Calculated density of states near the Fermi level, Fermi velocity and lattice parameter a of crystals of space group P4/mmm that contain nitrogen

The 6 crystals of space group P4/mmm that contain nitrogen in the table below were treated with optB86b-vdW in VASP 6.6.1, and their calculated density of states near the Fermi level, Fermi velocity and lattice parameter a are listed.

| crystal | DOS within 0.2 eV of the Fermi level (states/eV per atom) | mean Fermi velocity (×10⁵ m/s) | a (Å) |
|---|---|---|---|
| TiCrN2 | 0.365 | 5.14 | 2.96 |
| TiMoN2 | 0.590 | 5.29 | 3.02 |
| Zr2TeN | 0.751 | 5.78 | 3.79 |
| TiWN2 | 0.529 | 6.16 | 3.03 |
| TaCrN2 | 0.444 | 6.22 | 3.05 |
| TiNbN2 | 0.472 | 7.72 | 3.07 |

Of the crystals considered, Zr2TeN has the largest lattice parameter a, at 3.79 Å, whereas TiCrN2, at 2.96 Å, has the smallest. The Fermi velocity and the lattice parameter a broadly increase together across the table. This tendency is not without exceptions. TaCrN2 has a higher Fermi velocity than Zr2TeN (6.22 ×10⁵ m/s against 5.78 ×10⁵ m/s), yet its lattice parameter a is smaller (3.05 Å against 3.79 Å). In the series TiCrN2 2.96 Å, TiMoN2 3.02 Å, TiWN2 3.03 Å, in which a single element is replaced by the next one down its group, the lattice parameter a increases at each step.